# A table of crystals that contain carbon and their elastic constant C44, shear modulus and elastic constant C12

For a first look at crystals that contain carbon, the table shows the elastic constant C44, shear modulus and elastic constant C12 of 17 of them, as calculated with PET-OMAD-S in UPET. The mean atomic mass is worked out from the formula, not from the calculations.

```
crystal	structure	C44 (GPa)	shear modulus (GPa)	C12 (GPa)	mean atomic mass (u)
Si4GeC5	R3m	140.14	167.35	107.58	25
Sb4C3	R-3m	20.78	33.83	44.44	75
HfNbSiC	R3m	43.69	57.18	111.72	78
HfV2SiC4	P3m1	76.88	72.65	170.90	45
GePb2C2	R3m	5.15	23.87	53.69	102
TiNbC	R3m	28.30	51.75	102.88	51
Hf2TiC3	I4/mmm	138.31	165.49	162.02	73
Hf2TiC2N	P-3m1	195.48	177.40	123.37	74
Ta2V2CN	P3m1	64.79	91.98	128.94	82
Ta2Nb2BC	P-3m1	61.36	80.66	111.01	95
Si5CN8	F-43m	171.98	179.11	186.30	19
Lu3InC	Pm-3m	58.26	65.51	36.49	130
Ga4C3	R-3m	81.94	89.48	109.56	45
ZrVWC3	P3m1	205.50	170.87	165.65	60
TaNb2VC4	I-4m2	114.63	150.24	142.91	58
MoSi4C5	P3m1	82.90	116.78	112.81	27
Ca2LaPC	P4mm	20.82	19.98	41.44	52
```

As a general tendency, the elastic constant C12 is higher where the shear modulus is higher. Here is one case that does not fit: the shear modulus is 167.35 GPa for Si4GeC5 and 72.65 GPa for HfV2SiC4, while the elastic constant C12 is 107.58 GPa for Si4GeC5 and 170.90 GPa for HfV2SiC4, so Si4GeC5 has the lower elastic constant C12 of the two. For Hf2TiC2N, the shear modulus is 177.40 GPa and the elastic constant C12 is 123.37 GPa. For Si5CN8, the shear modulus is close at 179.11 GPa, but the elastic constant C12 is clearly different at 186.30 GPa.